**A table of point defects in crystals that contain oxygen with their maximum gap near the Fermi level and maximum atomic spin moment**

Below are the maximum gap near the Fermi level and maximum atomic spin moment of 9 point defects in crystals that contain oxygen. We calculated them with PBE0, using the unnamed code. The geometries come from an earlier relaxation with r2SCAN.

```
crystal    crystal structure                                      defect  max. gap near the Fermi level (eV)  max. spin moment of an atom (μB)
ZrO2                  Pca2_1                Zr vacancy, cell of 23 atoms                               2.531                             0.877
GaCuW2O8                  P2                                     12.5% N                               3.800                             0.744
ScInSi2O7                 C2                  Cd-doped, cell of 44 atoms                               4.931                             0.195
ZrHf3O8                I-42m  Hf vacancy (site 2 of 2), cell of 47 atoms                               3.203                             0.790
Sr2ZrTiO6               I4/m         Zr-on-Sr antisite, cell of 40 atoms                               3.252                             0.651
MgZn5O6                   Cm                                      10% Fe                               1.555                             3.281
YScSi2O7                  C2                  Bi-doped, cell of 33 atoms                               3.012                             0.366
Li6BrClO2             P4/mmm                  Mg-doped, cell of 30 atoms                               4.085                             0.044
ScSbO4                   I-4                  Cd-doped, cell of 48 atoms                               4.122                             0.193
```

Of all the crystals here, Cd-doped ScInSi2O7 has the largest maximum gap near the Fermi level: 4.931 eV. At the other end sits MgZn5O6 with 10% Fe, with 1.555 eV. Here maximum atomic spin moment and maximum gap near the Fermi level mostly move in opposite directions. A larger maximum atomic spin moment usually comes with a smaller maximum gap near the Fermi level.

GaCuW2O8 with 12.5% N is an exception. Its maximum atomic spin moment is larger than that of Bi-doped YScSi2O7 (0.744 μB against 0.366 μB). Yet its maximum gap near the Fermi level is larger: 3.800 eV against 3.012 eV. Another counter-example is Cd-doped ScInSi2O7 compared with Mg-doped Li6BrClO2. The larger maximum atomic spin moment belongs to Cd-doped ScInSi2O7, with 0.195 μB against 0.044 μB. Even so, Cd-doped ScInSi2O7 has a maximum gap near the Fermi level of 4.931 eV, which is larger than the 4.085 eV of Mg-doped Li6BrClO2. For the 3 crystals that contain scandium, the maximum gap near the Fermi level averages 4.022 eV. For all the others it averages 3.071 eV.